**Summary of mean nearest-neighbour distance, band gap and surface energy across films with (11-20) faces**

I've put the mean nearest-neighbour distance, band gap and surface energy of 7 films with (11-20) faces into the table below. The figures come from r2SCAN calculations run in VASP.

| crystal | crystal structure | film | mean nearest-neighbour distance (Å) | band gap (eV) | surface energy (J/m²) |
|---|---|---|---|---|---|
| SnPb4Se3S2(11-20) | R-3m | 8.5 Å | 2.76 | 1.16 | 0.26 |
| MgZn2Te3(11-20) | P3m1 | 6.5 Å | 2.63 | 2.17 | 0.35 |
| Ba2PCl(11-20) | R-3m | 4.6 Å | 2.98 | 1.66 | 0.53 |
| BaPt(11-20) | NiAs type | 5.0 Å | 2.90 | 0.00 | 0.55 |
| AlGa4As5(11-20) | R3m | 8.1 Å | 2.43 | 1.33 | 0.74 |
| Al2O3(11-20) | R3m | 10.6 Å | 1.80 | 4.13 | 1.71 |
| CoNiSi4(11-20) | R-3m | 5.7 Å | 2.29 | 0.00 | 1.81 |

CoNiSi4(11-20) has the highest surface energy in the table, at 1.81 J/m², and SnPb4Se3S2(11-20) the lowest, at 0.26 J/m². The table suggests that the mean nearest-neighbour distance tends to be smaller in crystals whose surface energy is higher, at least as a rule. There are exceptions, such as Ba2PCl(11-20) compared with SnPb4Se3S2(11-20). The surface energy is higher for Ba2PCl(11-20), at 0.53 J/m² rather than 0.26 J/m², and yet the mean nearest-neighbour distance is larger, at 2.98 Å rather than 2.76 Å. BaPt(11-20) is another exception: its surface energy is higher than that of MgZn2Te3(11-20) (0.55 J/m² against 0.35 J/m²), yet its mean nearest-neighbour distance is larger (2.90 Å against 2.63 Å).